For 11 point defects in crystals that contain germanium, the distance to the site's neighbours and substitution energy were calculated with MACE-MPA-0 in MACE 0.3.16, and the table gathers the results.

```
crystal	crystal structure	defect	mean distance to neighbours (Å)	substitution energy (eV)
Si3Ge3N8	P-6	Ce-doped, cell of 28 atoms	2.138	2.20
TiNbSiGe	Cm	Mn-doped, cell of 32 atoms	2.873	1.12
In2Ge2O7	Fd-3m	Sn-doped, cell of 44 atoms	2.087	0.64
Ge	diamond	Sn-doped, cell of 32 atoms	2.615	0.24
IrGe4	P3_121	Sn-doped, cell of 30 atoms	2.721	0.16
SiGe6C	P3m1	P-doped, cell of 32 atoms	2.363	-0.39
Si3Ge2C	Cm	P-doped, cell of 36 atoms	2.362	-1.25
Si7Ge5N16	P1	Al-doped, cell of 28 atoms	1.867	-1.96
TiGeO3	–	Al-doped, sheet, cell of 30 atoms	1.808	-2.55
Ge3N4	I-43d	Hf-doped, cell of 28 atoms	2.040	-3.02
ZnGeO3	R3c	Al-doped, cell of 40 atoms	1.914	-3.63
```

As a rule, though not without exceptions, the distance to the site's neighbours is larger where the substitution energy is higher. One pair that goes against it is Ce-doped Si3Ge3N8 and Sn-doped IrGe4. Although Ce-doped Si3Ge3N8 has the higher substitution energy, 2.20 eV compared with 0.16 eV, its distance to the site's neighbours of 2.138 Å is smaller than the 2.721 Å of Sn-doped IrGe4. Across the table, substitution energies run from -3.63 eV for Al-doped ZnGeO3 to 2.20 eV for Ce-doped Si3Ge3N8. All defects here carry no charge. Their energies assume that atoms are exchanged with the pure elements.